The table below lists the density, basal-plane Drude plasma energy and lattice parameter a of 7 crystals of space group P4/nmm that contain palladium, all calculated with PBEsol in VASP.

| crystal | density (g/cm³) | basal-plane Drude plasma energy (eV) | a (Å) |
|---|---|---|---|
| VNiPd | 9.0 | 3.349 | 3.3591 |
| NiPdGe | 9.9 | 3.409 | 3.5825 |
| V2Pd | 8.5 | 5.157 | 2.9593 |
| InNiPd | 9.9 | 5.232 | 3.8413 |
| Nb2Pd | 9.8 | 5.284 | 3.2786 |
| NiPd | 10.9 | 6.241 | 2.6586 |
| AgPd | 11.5 | 6.356 | 2.7901 |

The highest basal-plane Drude plasma energy in the table belongs to AgPd (6.356 eV). The lowest belongs to VNiPd (3.349 eV). There is a general tendency for the basal-plane Drude plasma energy to be higher when the density is higher, but it is a tendency, not a strict rule. Compare NiPdGe with Nb2Pd. Although NiPdGe has the higher density, 9.9 g/cm³ against 9.8 g/cm³, its basal-plane Drude plasma energy of 3.409 eV is lower than that of Nb2Pd, 5.284 eV. The density hardly separates NiPdGe (9.9 g/cm³) from Nb2Pd (9.8 g/cm³), but the basal-plane Drude plasma energy does: 3.409 eV for the first and 5.284 eV for the second. The 4 crystals that contain nickel have a mean basal-plane Drude plasma energy of 4.558 eV, and the rest have a mean of 5.599 eV.